### Mean nearest-neighbour distance and surface energy for a set of films with (100) faces that contain cadmium

The table lists the mean nearest-neighbour distance and surface energy of 13 films with (100) faces that contain cadmium, calculated with MACE-MPA-0 in MACE.

```
crystal,crystal structure,film,mean nearest-neighbour distance (Å),surface energy (J/m²)
Mg5CdO6(100),C2/m,4.6 Å,2.046,2.186
La2CdRh2(100),P4/mbm,11.4 Å,2.781,0.884
Zn2CdO3(100),C2,15.3 Å,2.012,0.797
Al2Cd(100),Immm,4.3 Å,2.841,0.753
Sr2CdPt2(100),Immm,9.1 Å,2.847,0.674
Cd2Sn3O8(100),C2/m,10.6 Å,2.097,0.565
CdCoAs(100),P4/nmm,8.0 Å,2.439,0.530
CdSO4(100),Pmn2_1,9.9 Å,1.617,0.374
Cd3Se2S(100),Imm2,8.6 Å,2.571,0.268
CdBiS2Br(100),C2/m,13.2 Å,2.626,0.246
Cd5Te4Se(100),I-4m2,6.8 Å,2.771,0.192
MgCd4Te5(100),Imm2,9.3 Å,2.806,0.189
Cd2HgTe2Se(100),I-4m2,9.2 Å,2.738,0.149
```

The largest mean nearest-neighbour distance belongs to Sr2CdPt2(100) (2.847 Å), the smallest mean nearest-neighbour distance to CdSO4(100) (1.617 Å). Between the surface energy and the mean nearest-neighbour distance there is no clear relation in this data.